The table lists 14 point defects in crystals that contain aluminium with their density of states near the Fermi level, change in volume per atom and distance to the site's neighbours, calculated with PBEsol in VASP.

```
crystal   crystal structure                                          defect  DOS within 0.4 eV of the Fermi level (states/eV per atom)  change in volume (%)  mean distance to neighbours (Å)
InAlSb2                  Cm                      Pb-doped, cell of 36 atoms                                                      0.410                  0.83                            3.347
Al5Ni                  C2/m  5% Ge, +4.5% biaxial strain in the (001) plane                                                      0.412                  0.02                            2.829
ZnAl2                  Immm                      Ga-doped, cell of 27 atoms                                                      0.346                  0.04                            2.822
Ta3Al5               P4/mmm                                          20% Si                                                      0.500                 −1.52                            2.816
Al5CuWMo             P4/mmm                      Cr-doped, cell of 32 atoms                                                      0.222                 −0.72                            2.754
MnAl12                 Im-3                      Si-doped, cell of 26 atoms                                                      0.305                 −0.66                            2.740
Al4CuRu              P4/mmm                                        3.12% Zn                                                      0.366                 −0.17                            2.739
AlIr              CsCl type                      Cd-doped, cell of 32 atoms                                                      0.199                  1.35                            2.683
Al4PN3                 P3m1                      Te-doped, cell of 32 atoms                                                      0.122                  1.19                            2.616
Al2CuPt2               P3m1                      Ru-doped, cell of 30 atoms                                                      0.443                 −0.30                            2.614
Al3CoNi2              P-3m1                                          25% Au                                                      0.546                  6.21                            2.605
Al2Co             CdI2 type                                          25% Ga                                                      0.655                  0.21                            2.444
Al3InC3               P-6m2                                        16.7% Sn                                                      0.209                  3.99                            2.156
HfAlN                Pmn2_1                                         12.5% C                                                      0.203                  0.00                            1.998
```

The density of states near the Fermi level of Al2Co with 25% Ga, 0.655 states/eV per atom, is the highest density of states near the Fermi level in the table. At the other end stands Te-doped Al4PN3 with 0.122 states/eV per atom. No tendency linking the change in volume per atom to the density of states near the Fermi level can be made out from these values.